**Films that contain phosphorus: mean nearest-neighbour distance, work function and surface energy**

The table below lists the mean nearest-neighbour distance, work function and surface energy of 7 films that contain phosphorus, calculated with r2SCAN in VASP 6.6.1.

| crystal | crystal structure | film | mean nearest-neighbour distance (Å) | work function (eV) | surface energy (J/m²) |
|---|---|---|---|---|---|
| SrZrPI(11-20) | R3m | 6.0 Å | 2.777 | 2.36 | 0.611 |
| MoP2(010) | Cmc2_1 | 5.6 Å | 2.276 | 4.91 | 1.368 |
| NiP2(001) | C2/c | 9.7 Å | 2.178 | 5.13 | 1.827 |
| NbAsP(100) | C2/m | 15.8 Å | 2.459 | 3.74 | 2.208 |
| TaP(110) | I4_1md | 5.9 Å | 2.459 | 3.85 | 2.388 |
| TiMoP2(010) | Imm2 | 8.2 Å | 2.411 | 4.65 | 2.598 |
| TaNb3As2P2(010) | Cm | 8.4 Å | 2.485 | 4.61 | 2.612 |

On the whole, the work function is smaller where the mean nearest-neighbour distance is larger, though the tendency is not strict. Comparing TaNb3As2P2(010) with NbAsP(100) gives a counterexample. The mean nearest-neighbour distance is larger for TaNb3As2P2(010) (2.485 Å against 2.459 Å), while the work function is larger (4.61 eV against 3.74 eV). Of the crystals in the table, NiP2(001) has the largest work function (5.13 eV) and SrZrPI(11-20) the smallest (2.36 eV).